Table of mean nearest-neighbour distance, density and band gap for crystals of space group Imm2 that contain sulfur

For 8 crystals of space group Imm2 that contain sulfur, mean nearest-neighbour distance, density and band gap were calculated with PBE using VASP 6.6.1 and are tabulated below.

| crystal | mean nearest-neighbour distance (Å) | density (g/cm³) | band gap (eV) |
|---|---|---|---|
| Zn2CdS3 | 2.39 | 4.273 | 1.54 |
| NaInCuS3 | 2.43 | 4.061 | 0.00 |
| NbPtSe2S2 | 2.45 | 6.534 | 0.00 |
| ZnCd2TeS2 | 2.54 | 4.921 | 0.48 |
| Cd2HgSeS2 | 2.60 | 5.700 | 0.20 |
| Hg4PbS5 | 2.62 | 6.772 | 0.70 |
| Sn2TeS3 | 2.66 | 4.719 | 0.00 |
| CdHg4Te4S | 2.76 | 7.017 | 0.00 |

In most cases a crystal with a larger mean nearest-neighbour distance also has a higher density. The trend does not hold for Sn2TeS3 and NbPtSe2S2. Sn2TeS3 has the larger mean nearest-neighbour distance, 2.66 Å against 2.45 Å, but its density is lower, 4.719 g/cm³ against 6.534 g/cm³. Mean density: 6.496 g/cm³ for the 3 crystals that contain mercury, 4.902 g/cm³ for the rest.